**Crystals that contain silver: minimum direct gap and formation energy**

This table lists the minimum direct gap and formation energy of 13 crystals that contain silver. All values were calculated with PBE in VASP 6.6.1.

| crystal | structure | minimum direct gap (eV) | formation energy (eV/atom) |
|---|---|---|---|
| ScAgF4 | R-3m | 2.57 | -2.8841 |
| YTi2AgO6 | I-42m | 1.47 | -2.6739 |
| Li4AgF5 | I4/mmm | 2.56 | -2.4463 |
| Al2CuAgO4 | P-6m2 | 1.82 | -2.0269 |
| RbAgBr2 | P-3m1 | 2.26 | -1.0540 |
| InAgO2 | R-3m | 0.91 | -0.9309 |
| NaAgIBr | R3m | 1.99 | -0.9087 |
| Ag4SiCO6 | C2 | 0.89 | -0.9026 |
| RbAgS | I4/mmm | 1.95 | -0.7012 |
| Na3Li2Ag3Se4 | Cm | 0.39 | -0.6753 |
| InAgS2 | I-42d | 0.34 | -0.4335 |
| Ag2GeS3 | Cc | 0.34 | -0.2215 |
| RbAgAu6S4 | Cm | 1.02 | -0.1377 |

Of the crystals listed, RbAgAu6S4 has the highest formation energy (-0.1377 eV/atom) and ScAgF4 the lowest (-2.8841 eV/atom). Across the table, a higher formation energy tends to go with a smaller minimum direct gap. RbAgBr2 and YTi2AgO6 are an example where the tendency fails: the formation energy of RbAgBr2 is higher (-1.0540 eV/atom against -2.6739 eV/atom), and still its minimum direct gap, 2.26 eV, is larger than the 1.47 eV found for YTi2AgO6. The 4 crystals that contain sulfur have a mean formation energy of -0.3735 eV/atom. The others have a mean of -1.6114 eV/atom.